This table collects calculated maximum gap near the Fermi level and maximum atomic spin moment for 10 point defects in crystals that contain oxygen, obtained with TPSS in VASP 6.6.1. The structures were not relaxed with the method used here but with PBEsol.

```
crystal,crystal structure,defect,max. gap near the Fermi level (eV),max. spin moment of an atom (μB)
TiMnO3,R3c,"Cr-doped, cell of 40 atoms",0.7,4.18
Sr2MnO4,I4/mmm,"O interstitial, cell of 29 atoms",0.6,2.52
ZrHfSi2O8,I-4m2,"Si vacancy (site 1 of 2), cell of 35 atoms",3.7,0.72
ZnCdW2O8,P2,12.5% F,2.8,0.65
ZrHf3O8,P2/m,"Hf vacancy (site 2 of 2), cell of 23 atoms",3.0,0.59
KBe2BO3F2,R32,"N-doped, cell of 36 atoms",4.2,0.56
Si3GeO8,P-4,"B-doped, cell of 24 atoms",4.5,0.38
LuPO4,I4_1/amd,"Lu vacancy, cell of 35 atoms",5.9,0.33
NaHO,P2_1/m,"F interstitial, cell of 25 atoms",4.0,0.16
Rb3As5O9,P31m,"Rb vacancy, cell of 33 atoms",3.4,0.10
```

The largest maximum gap near the Fermi level in the table belongs to the Lu vacancy in LuPO4, at 5.9 eV, and the smallest to the O interstitial in Sr2MnO4, at 0.6 eV. A larger maximum gap near the Fermi level mostly goes with a smaller maximum atomic spin moment in this table. The tendency does not hold for N-doped KBe2BO3F2 and the Rb vacancy in Rb3As5O9. Although N-doped KBe2BO3F2 has a larger maximum gap near the Fermi level, 4.2 eV against 3.4 eV, its maximum atomic spin moment of 0.56 μB is larger than the 0.10 μB of the Rb vacancy in Rb3As5O9. The Si vacancy in ZrHfSi2O8 and the Hf vacancy in ZrHf3O8 also depart from the tendency. Although the Si vacancy in ZrHfSi2O8 has the larger maximum gap near the Fermi level of the two (3.7 eV against 3.0 eV), its maximum atomic spin moment of 0.72 μB is larger than the 0.59 μB found for the Hf vacancy in ZrHf3O8.